This table covers 8 crystals that contain aluminium. For each, it gives the effective electron mass and formation energy. We calculated them with r2SCAN in the unnamed code.

```
crystal             electron mass (mₑ)  formation energy (eV/atom)
SrAl3Ge3Pb2H3 (R3)               0.205                       -0.11
Al2SbAs (Pmn2_1)                 0.343                       -0.43
Zn2AlAgS4 (I-42m)                0.218                       -0.95
Y4AlGaAs6 (P3m1)                 0.124                       -0.96
Al3Si5N9O (Pbcm)                 0.354                       -1.25
Al2MoO6 (P4_2/mnm)               1.039                       -2.72
Al2TlAgF8 (I4/mmm)               1.474                       -3.08
LaY3Al4O12 (Im-3m)               0.496                       -3.54
```

The effective electron mass ranges from 0.124 mₑ for Y4AlGaAs6 to 1.474 mₑ for Al2TlAgF8. In most cases, a higher formation energy comes with a smaller effective electron mass. An exception is Al2SbAs. Its formation energy of -0.43 eV/atom is higher than the -0.96 eV/atom of Y4AlGaAs6. Its effective electron mass of 0.343 mₑ is larger than the 0.124 mₑ of Y4AlGaAs6.